Data for crystals that contain oxygen: calculated density and band gap

We calculated the density and band gap of 10 crystals that contain oxygen with optB88-vdW. The calculations were run in CP2K, and the results are collected in the table below. The mean atomic mass is not a result of the calculations. It follows directly from the chemical formula.

```
crystal             mean atomic mass (u)  density (g/cm³)  band gap (eV)
LuBi2ClO4 (P4/mmm)                  86.5              8.4          1.063
Ta2O5 (Cmmm)                        63.1              7.6          2.178
SrCaHf2O6 (P4/mmm)                  58.1              7.0          3.772
ZrHfSn2O8 (Pmmm)                    52.9              6.9          1.688
Ba2TiO4 (I4/mmm)                    55.2              5.8          1.806
Sr2TiNbO6 (P4/mmm)                  41.2              5.3          0.000
Y2O3 (R3m)                          45.2              4.9          3.089
MoO3 (Pnma)                         36.0              4.7          1.842
Ti3GeO8 (P2/m)                      28.7              4.6          1.536
TiO2 (P4_2/nmc)                     26.6              4.4          2.440
```

As a rule, crystals with a higher mean atomic mass also have a higher density, though the tendency is not strict. One exception is Ba2TiO4. Its mean atomic mass is higher than that of ZrHfSn2O8 (55.2 u against 52.9 u), yet its density is lower (5.8 g/cm³ against 6.9 g/cm³). For Ba2TiO4, the heavier atoms would by themselves give a higher density than for ZrHfSn2O8. Its atoms, however, take up more room (15.751 Å³ per atom against 12.704 Å³), and this is what makes Ba2TiO4 the less dense of the two.